The table below gives the maximum shift of a host atom, defect formation energy and outward shift of the neighbours of 12 zirconium vacancies in crystals that contain carbon, calculated with PET-OMat-S in UPET.

```
crystal      crystal structure                                                                               defect  max. shift of a host atom (Å)  defect formation energy (eV)  mean outward shift of neighbours (Å)
Ca3Zr3Sn2C2              P-4m2                                           Zr vacancy (site 1 of 2), cell of 29 atoms                           0.42                           1.5                                  0.31
Zr5C2N3                   R-3m                                           Zr vacancy (site 3 of 3), cell of 39 atoms                           0.11                           3.6                                  0.11
Zr2Hf2CN3                 R-3m                                                         Zr vacancy, cell of 31 atoms                           0.10                           2.9                                  0.09
ZrHfCN                     R3m                                                         Zr vacancy, cell of 27 atoms                           0.12                           5.0                                  0.10
MgZrInC                  P-6m2                                                         Zr vacancy, cell of 31 atoms                           0.21                           5.0                                  0.14
ZrC                  rock salt                                                         Zr vacancy, cell of 31 atoms                           0.12                           8.7                                  0.12
Zr3Hf3C2N2                  Pm                                           Zr vacancy (next to 3 C), cell of 29 atoms                           0.08                           4.5                                  0.07
Zr2Ta5C7                  C2/m                                                         Zr vacancy, cell of 27 atoms                           0.11                           5.1                                  0.01
Zr2AlC                P6_3/mmc                                                         Zr vacancy, cell of 31 atoms                           0.15                           4.9                                  0.14
ZrTaC2                    C2/m                                                         Zr vacancy, cell of 31 atoms                           0.08                           6.0                                  0.04
Zr4CN3                  P4/mmm  Zr vacancy (site 2 of 3), +2.4% biaxial strain in the (001) plane, cell of 31 atoms                           0.10                           4.4                                  0.09
Zr4HfC2N3                 R-3m                                           Zr vacancy (site 2 of 2), cell of 29 atoms                           0.13                           5.6                                  0.12
```

In most cases, a crystal whose maximum shift of a host atom is larger also has a larger outward shift of the neighbours. One exception is the Zr vacancy in Zr2Ta5C7. Its maximum shift of a host atom of 0.11 Å is larger than the 0.10 Å of the Zr vacancy in Zr2Hf2CN3, but its outward shift of the neighbours, 0.01 Å, is smaller than that of the Zr vacancy in Zr2Hf2CN3, 0.09 Å. Defect energies are given for neutral defects, with atoms exchanged with the pure elements.